## Results for crystals of space group Amm2 that contain germanium: volume per atom and transverse speed of sound

Calculated volume per atom and transverse speed of sound are given for 10 crystals of space group Amm2 that contain germanium. The calculations used PBEsol and were run in the unnamed code. Mean atomic masses follow from the formula of each crystal and are not results of the calculations.

```
crystal     mean atomic mass (u)  volume per atom (Å³)  transverse speed of sound (km/s)
V2Si3Ge                    43.13                  12.9                               4.9
Mo2SiGe3                   72.98                  14.4                               4.3
MgTiGeO5                   28.10                  11.1                               4.2
VWSi2Ge2                   72.70                  13.8                               4.2
WMoSiGe3                   87.63                  14.5                               4.0
W2SiGe3                   102.28                  14.5                               3.7
Ba2ZrGeO6                  53.45                  13.5                               3.5
Ti2Pd3WGe3                 90.75                  15.1                               2.8
BaSrCu2Ge6                 78.78                  20.0                               2.4
TiTaGe2                    93.52                  16.1                               2.2
```

- Crystals with a higher transverse speed of sound tend to have a smaller volume per atom, though not in every case.
- The tendency does not hold for Mo2SiGe3 compared with Ba2ZrGeO6. With a higher transverse speed of sound (4.3 km/s, against 3.5 km/s for Ba2ZrGeO6), Mo2SiGe3 has a larger volume per atom, 14.4 Å³ against 13.5 Å³.
- For the 5 crystals in the table that contain silicon, the transverse speed of sound averages 4.2 km/s. The remaining crystals average 3.0 km/s.